The table below gives the surface energy and density of states near the Fermi level of 12 films that contain tantalum. I calculated all values with PBEsol in Quantum ESPRESSO 7.5.

<table>
<tr><th>crystal</th><th>crystal structure</th><th>film</th><th>surface energy (J/m²)</th><th>DOS within 0.2 eV of the Fermi level (states/eV per atom)</th></tr>
<tr><td>Ta2V(110)</td><td>I4/mmm</td><td>11.2 Å</td><td>2.59</td><td>1.392</td></tr>
<tr><td>TiTa2(0001)</td><td>P-3m1</td><td>5.7 Å</td><td>2.85</td><td>1.368</td></tr>
<tr><td>ScTaFeRu(110)</td><td>P4mm</td><td>8.7 Å</td><td>2.50</td><td>0.849</td></tr>
<tr><td>Ta2C(10-10)</td><td>CdI2 type</td><td>8.0 Å</td><td>3.94</td><td>0.845</td></tr>
<tr><td>Ta2NbSi6(001)</td><td>C222</td><td>13.1 Å</td><td>2.66</td><td>0.652</td></tr>
<tr><td>Ta2Nb2CN3(010)</td><td>C2/m</td><td>7.5 Å</td><td>3.18</td><td>0.633</td></tr>
<tr><td>TaN(10-10)</td><td>P-62m</td><td>6.0 Å</td><td>3.72</td><td>0.538</td></tr>
<tr><td>Ta3B4(010)</td><td>Immm</td><td>6.5 Å</td><td>4.07</td><td>0.512</td></tr>
<tr><td>TaNbW2Si8(010)</td><td>Cmm2</td><td>12.0 Å</td><td>2.42</td><td>0.463</td></tr>
<tr><td>TiTaSi2Ge2(100)</td><td>C2</td><td>4.3 Å</td><td>1.59</td><td>0.442</td></tr>
<tr><td>Ta2NbC3(001)</td><td>Immm</td><td>14.2 Å</td><td>3.71</td><td>0.421</td></tr>
<tr><td>HfTaC2(110)</td><td>P4/mmm</td><td>11.3 Å</td><td>1.82</td><td>0.312</td></tr>
</table>

At 1.392 states/eV per atom, the density of states near the Fermi level of Ta2V(110) is the highest in the set. The lowest density of states near the Fermi level belongs to HfTaC2(110), with 0.312 states/eV per atom. The density of states near the Fermi level does not follow the surface energy in any evident way here.